We ran SevenNet-0 calculations in SevenNet 0.13.0 for 9 crystals that contain cobalt. The table shows the resulting volume per atom, transverse speed of sound and elastic constant C12.

```
crystal      structure  volume per atom (Å³)  transverse speed of sound (km/s)  C12 (GPa)
Y2Al8Co         P4/mmm                 18.01                             2.927       57.0
FeCo3       Cu3Au type                 11.20                             2.338      188.2
MnFeCo2           P4mm                 10.41                             3.325      257.6
SrCaCo8Sn4        I422                 16.99                             1.633       67.6
TiZn2Co         P4/mmm                 13.42                             2.511      127.6
TiTaCo9Mo         P4mm                 11.81                             2.421      192.7
LiCo2Si        Heusler                 10.28                             3.268      141.5
TaCo6Ge6        P6/mmm                 13.06                             2.095      133.3
MnFeCo3Ni3        R-3m                 11.10                             2.317      107.0
```

In most cases, the crystal with the higher elastic constant C12 has the smaller volume per atom. TiTaCo9Mo and LiCo2Si break the trend. With 192.7 GPa, the elastic constant C12 of TiTaCo9Mo is higher than the 141.5 GPa of LiCo2Si. The volume per atom of TiTaCo9Mo is larger, though: 11.81 Å³ against 10.28 Å³. Across the table, the elastic constant C12 ranges from 57.0 GPa for Y2Al8Co to 257.6 GPa for MnFeCo2.